### Maximum gap near the Fermi level, distance to the site's neighbours and maximum atomic spin moment across point defects in crystals that contain oxygen

We calculate the maximum gap near the Fermi level, distance to the site's neighbours and maximum atomic spin moment of 10 point defects in crystals that contain oxygen with PBEsol, running VASP 6.6.1, and collect the results in this table.

| crystal | crystal structure | defect | max. gap near the Fermi level (eV) | mean distance to neighbours (Å) | max. spin moment of an atom (μB) |
|---|---|---|---|---|---|
| MgZn2O3 | P3m1 | Mn-doped, cell of 36 atoms | 0.564 | 2.02 | 4.3 |
| Ni2SiO4 | spinel | 12.5% Ga | 0.604 | 1.87 | 1.5 |
| BaSrTi2O6 | P4mm | N-doped, cell of 30 atoms | 0.968 | 1.98 | 0.4 |
| Al2GaInO6 | R3 | 8.33% N | 1.980 | 2.02 | 0.5 |
| MgTiO3 | R-3 | 16.7% N | 2.107 | 2.10 | 0.5 |
| Ta2O5 | C2/c | 10% N | 2.151 | 1.96 | 0.4 |
| TiO2 | Pbcn | 25% Ga | 2.172 | 1.98 | 0.3 |
| MgO | rock salt | P-doped, cell of 32 atoms | 2.935 | 2.34 | 0.3 |
| Na2TaNbO6 | R3 | Zr-doped, cell of 40 atoms | 4.201 | 2.09 | 0.1 |
| Mg2P2O7 | C2/m | 16.7% Ge | 4.991 | 1.75 | 0.2 |

The distance to the site's neighbours ranges from 1.75 Å for Mg2P2O7 with 16.7% Ge to 2.34 Å for P-doped MgO. In these data, the distance to the site's neighbours does not follow the maximum gap near the Fermi level in any clear way.